This entry records calculated density, basal-plane lattice thermal conductivity at 300 K and mean nearest-neighbour distance for 6 crystals of space group R3m. All values were obtained with PET-OMAD-S as implemented in UPET.

\begin{tabular}{lrrr}
\hline
crystal & density (g/cm³) & basal-plane lattice thermal conductivity at 300 K (W/(m K)) & mean nearest-neighbour distance (Å) \\
\hline
Cd2TeS & 5.5 & 4 & 2.5957 \\
YSc3InN5 & 5.6 & 10 & 2.2724 \\
KNbO3 & 4.6 & 9 & 2.0717 \\
GaN & 6.1 & 157 & 1.9474 \\
AlTlAsP & 5.6 & 17 & 2.4888 \\
InN & 6.9 & 77 & 2.1600 \\
\hline
\end{tabular}

The density ranges from 4.6 g/cm³ for KNbO3 to 6.9 g/cm³ for InN. There is a general tendency for the density to be higher in crystals whose basal-plane lattice thermal conductivity at 300 K is higher. KNbO3 and Cd2TeS run against this tendency. KNbO3 has the higher basal-plane lattice thermal conductivity at 300 K of the two (9 W/(m K) against 4 W/(m K)), yet its density is lower (4.6 g/cm³ against 5.5 g/cm³).